**Maximum shift of a host atom and outward shift of the neighbours of point defects in crystals that contain calcium**

The entries in the table are the maximum shift of a host atom and outward shift of the neighbours of 9 point defects in crystals that contain calcium, computed with PET-OMAD-S in UPET 0.3.1.

```
crystal        crystal structure                                                                 defect  max. shift of a host atom (Å)  mean outward shift of neighbours (Å)
CaYPS                       Pmmm  Ca vacancy, −1.6% biaxial strain in the (100) plane, cell of 31 atoms                          0.061                                  0.02
CaCuP                   P6_3/mmc                                           Ca vacancy, cell of 23 atoms                          0.070                                 −0.02
CaPd2P2                   I4/mmm                                            P vacancy, cell of 24 atoms                          0.107                                  0.06
CaLi2                cubic Laves                                           Ca vacancy, cell of 23 atoms                          0.174                                  0.00
CaZnBiF                   P4/nmm                                    Ca-on-Zn antisite, cell of 32 atoms                          0.199                                  0.12
Ca3Ag3SbAs2                P-62m                                    Ag-on-Ca antisite, cell of 27 atoms                          0.428                                 −0.04
Ba2CaNb4PbO12             I4/mmm                                           Nb vacancy, cell of 39 atoms                          0.594                                  0.12
Ca2SnPCl3                 P4/mmm                   Cl vacancy (next to 2 Ca and 2 Sn), cell of 27 atoms                          0.756                                 −0.35
CaWO4                     I4_1/a                                            W vacancy, cell of 23 atoms                          1.049                                  0.56
```

Of the crystals listed, the W vacancy in CaWO4 has the largest outward shift of the neighbours, 0.56 Å, and the Cl vacancy in Ca2SnPCl3 the smallest, −0.35 Å. If the crystals are sorted by maximum shift of a host atom, their outward shift of the neighbours shows no clear pattern. Among the entries, 4 crystals contain phosphorus. Their outward shift of the neighbours averages −0.07 Å, while the others average 0.15 Å.